### The minimum direct gaps of crystals that contain scandium

The following table holds results for 17 crystals that contain scandium, namely their minimum direct gaps. These were computed with WC in FLEUR. The calculations start from structures that were relaxed earlier with PBE. Unlike the other columns, the mean atomic mass needs no calculation, since it is fixed by the formula alone. It should be kept in mind that some of these crystals exist only on paper, and calculations of this kind cannot show whether all of them can be made.

```json
[
  {"crystal": "ScBiTeO2", "structure": "I4mm", "minimum direct gap (eV)": 1.4, "mean atomic mass (u)": 83},
  {"crystal": "ScInBi2O6", "structure": "R3", "minimum direct gap (eV)": 3.1, "mean atomic mass (u)": 67},
  {"crystal": "Sc2InN3", "structure": "Immm", "minimum direct gap (eV)": 1.6, "mean atomic mass (u)": 41},
  {"crystal": "ScAl2GaO6", "structure": "P-3m1", "minimum direct gap (eV)": 3.1, "mean atomic mass (u)": 26},
  {"crystal": "Sc2InN3", "structure": "P-3m1", "minimum direct gap (eV)": 2.1, "mean atomic mass (u)": 41},
  {"crystal": "CaSc2SnO6", "structure": "R3", "minimum direct gap (eV)": 3.5, "mean atomic mass (u)": 34},
  {"crystal": "ScAl2InN4", "structure": "P3m1", "minimum direct gap (eV)": 1.6, "mean atomic mass (u)": 34},
  {"crystal": "Sc2O3", "structure": "R-3c", "minimum direct gap (eV)": 4.2, "mean atomic mass (u)": 28},
  {"crystal": "ScAl2InO6", "structure": "P-3m1", "minimum direct gap (eV)": 2.9, "mean atomic mass (u)": 31},
  {"crystal": "ScBN2", "structure": "R3m", "minimum direct gap (eV)": 2.6, "mean atomic mass (u)": 21},
  {"crystal": "ScInN2", "structure": "P3m1", "minimum direct gap (eV)": 1.3, "mean atomic mass (u)": 47},
  {"crystal": "ScGa2InO6", "structure": "R3", "minimum direct gap (eV)": 2.6, "mean atomic mass (u)": 40},
  {"crystal": "Sc2GaN3", "structure": "P-3m1", "minimum direct gap (eV)": 2.0, "mean atomic mass (u)": 34},
  {"crystal": "Sc2AlN3", "structure": "I4/mmm", "minimum direct gap (eV)": 0.4, "mean atomic mass (u)": 26},
  {"crystal": "Sr2ScTaO6", "structure": "C2/m", "minimum direct gap (eV)": 3.4, "mean atomic mass (u)": 50},
  {"crystal": "CaSc2HfO6", "structure": "R3", "minimum direct gap (eV)": 4.5, "mean atomic mass (u)": 40},
  {"crystal": "NaScO2", "structure": "I4_1/amd", "minimum direct gap (eV)": 3.5, "mean atomic mass (u)": 25}
]
```

The values in the table do not show any clear tendency linking the mean atomic mass with the minimum direct gap. If only the 10 crystals that contain oxygen are considered, the mean minimum direct gap is 3.2 eV. The remaining crystals give a mean of 1.7 eV.